Calculated bulk modulus, volume per atom and Young's modulus of crystals that contain aluminium

For 12 crystals that contain aluminium, the bulk modulus, volume per atom and Young's modulus were calculated in SevenNet with SevenNet-0. The results are tabulated here.

```
crystal         structure  bulk modulus (GPa)  volume per atom (Å³)  Young's modulus (GPa)
Al2TeSeS               Cc                  20                 28.27                  33.04
AlCuAg       half-Heusler                  95                 17.46                  33.96
AlIn3C2O2            P3m1                 118                 15.78                  49.59
Al5Cu3Au2            C2/m                 119                 15.46                  63.06
Al3BSb2As2           Pmm2                  67                 23.35                  68.76
Al2In3BP6              Cm                  73                 21.49                  70.94
AlGaBAs3             P3m1                  72                 20.00                  84.71
Al2CoPt            P4/mmm                 169                 13.12                  99.82
Mn3Al6NiCu2          P2/m                 109                 12.92                 111.40
AlCo2Ag             P-6m2                 117                 13.36                 118.94
AlGaCoRu             P4mm                 198                 12.84                 161.48
MgAl2O4              Imma                 189                  9.58                 275.47
```

In most cases, the bulk modulus is lower where the volume per atom is larger. Al5Cu3Au2 has a larger volume per atom than Mn3Al6NiCu2 (15.46 Å³ against 12.92 Å³). Its bulk modulus is nevertheless higher: 119 GPa against 109 GPa. Similar volume per atom, different bulk modulus: Mn3Al6NiCu2 with 12.92 Å³ and 109 GPa, AlGaCoRu with 12.84 Å³ and 198 GPa. MgAl2O4 sits at the bottom in volume per atom with 9.58 Å³. Al2TeSeS sits at the top with 28.27 Å³.